For 11 crystals that contain manganese I give here the density of states near the Fermi level and basal-plane product of resistivity and mean free path. The values come from my own calculations with PBEsol, run in VASP.

| crystal | structure | DOS within 0.2 eV of the Fermi level (states/eV per atom) | basal-plane product of resistivity and mean free path (×10⁻¹⁶ Ω m²) |
|---|---|---|---|
| MnCoNiPd | P4mm | 1.008 | 7.583 |
| MnFe2Co | P3m1 | 1.332 | 4.652 |
| MnAu2 | I4/mmm | 0.315 | 10.899 |
| MnPt | P4/mmm | 0.577 | 12.162 |
| MnAl | P4/mmm | 0.544 | 11.578 |
| MnPd | P4/mmm | 0.443 | 13.427 |
| MnFeCoNi | P3m1 | 1.290 | 5.253 |
| MnS | rock salt | 0.621 | 7.878 |
| MnFeNiPd | P3m1 | 1.284 | 4.881 |
| MnCoPdPt | P4mm | 0.900 | 7.407 |
| MnCo3 | P4/mmm | 1.221 | 7.124 |

No crystal here exceeds the basal-plane product of resistivity and mean free path of MnPd, which is 13.427 ×10⁻¹⁶ Ω m², and none falls below that of MnFe2Co, which is 4.652 ×10⁻¹⁶ Ω m². I see a general tendency for the density of states near the Fermi level to be lower in crystals whose basal-plane product of resistivity and mean free path is larger. MnPt has a larger basal-plane product of resistivity and mean free path than MnAu2 (12.162 ×10⁻¹⁶ Ω m² against 10.899 ×10⁻¹⁶ Ω m²), yet its density of states near the Fermi level is higher: 0.577 states/eV per atom against 0.315 states/eV per atom. Taking only the 3 crystals that contain iron, I get a mean basal-plane product of resistivity and mean free path of 4.929 ×10⁻¹⁶ Ω m². For the rest the mean is 9.757 ×10⁻¹⁶ Ω m².